This table lists electronic permittivity and bulk modulus for 7 crystals of space group Cm. All values were calculated with PBEsol in the unnamed code.

```
crystal     electronic relative permittivity  bulk modulus (GPa)
Al2GaAsP2                              9.554                81.0
Al3Ga2InP6                             9.440                82.2
Al3GaTe2S4                             6.215                27.7
AlGa3Te2S4                             6.638                27.5
AlGa4InN6                              6.048               179.0
Mg4TeS3                                4.624                49.5
Al2InAsP2                              9.597                75.3
```

Sorting by bulk modulus gives no clear order in electronic permittivity. The mean electronic permittivity is 9.530 for the 3 crystals that contain phosphorus. For the remaining crystals it is 5.881.

These calculations do not show whether each crystal can be made. Some of them exist only on paper.